**Calculated Debye temperature and shear modulus of crystals that contain indium**

In the following table, 7 crystals that contain indium are compared by their Debye temperature and shear modulus, each value calculated with SevenNet-l3i5 in SevenNet.

| crystal | structure | elastic Debye temperature (K) | shear modulus (GPa) |
|---|---|---|---|
| Sc2InN3 | I4/mmm | 630.26 | 108.2 |
| YAl2InN4 | P2/m | 575.63 | 87.4 |
| MgScInC | P-6m2 | 304.14 | 25.6 |
| InC | rock salt | 206.24 | 16.1 |
| Al2Ga2InSb5 | C2 | 195.85 | 16.8 |
| Y4In3Cu | Im-3m | 188.59 | 16.9 |
| In2CuSn2 | C2/c | 122.86 | 8.0 |

Among these crystals, the highest Debye temperature belongs to Sc2InN3 (630.26 K) and the lowest Debye temperature to In2CuSn2 (122.86 K). On the whole, a higher shear modulus goes with a higher Debye temperature in this table. For Y4In3Cu and InC the tendency does not hold. With 16.9 GPa, the shear modulus of Y4In3Cu is higher than the 16.1 GPa of InC, yet its Debye temperature, 188.59 K, is lower than 206.24 K.